All 16 films with (11-20) faces in the table were run through GPAW 26.7.0 with PBEsol to obtain their surface energy and work function.

| crystal | crystal structure | film | surface energy (J/m²) | work function (eV) |
|---|---|---|---|---|
| NiS(11-20) | NiAs type | 3.4 Å | 0.284 | 5.009 |
| Re(11-20) | hcp | 6.9 Å | 3.668 | 4.707 |
| ZrTi2C(11-20) | P6_3/mmc | 6.1 Å | 2.487 | 3.277 |
| RuMo(11-20) | WC type | 6.8 Å | 3.030 | 4.224 |
| AlCo(11-20) | R-3m | 6.7 Å | 2.123 | 4.200 |
| LiMg7(11-20) | P-6m2 | 4.8 Å | 0.797 | 3.503 |
| NbB2(11-20) | P6/mmm | 6.2 Å | 3.008 | 4.857 |
| IrRu(11-20) | WC type | 9.5 Å | 3.761 | 4.824 |
| TiAs(11-20) | P6_3/mmc | 3.6 Å | 1.172 | 4.869 |
| TaRu(11-20) | R-3m | 7.3 Å | 2.610 | 4.085 |
| YAuGe(11-20) | P6_3mc | 6.6 Å | 1.461 | 4.217 |
| AgPd2Sn2(11-20) | P3m1 | 4.4 Å | 0.953 | 4.635 |
| TaP(11-20) | WC type | 16.4 Å | 2.873 | 4.240 |
| SiC7(11-20) | P3m1 | 4.0 Å | 2.517 | 5.207 |
| AgAu2(11-20) | P-3m1 | 5.8 Å | 1.225 | 4.817 |
| YSc(11-20) | WC type | 3.4 Å | 1.268 | 2.844 |

The largest work function in the table belongs to SiC7(11-20) (5.207 eV), the smallest work function to YSc(11-20) (2.844 eV). No clear relation between surface energy and work function shows up in this table. Similar surface energy does not mean similar work function here. ZrTi2C(11-20) (2.487 J/m²) and SiC7(11-20) (2.517 J/m²) reach 3.277 eV and 5.207 eV respectively.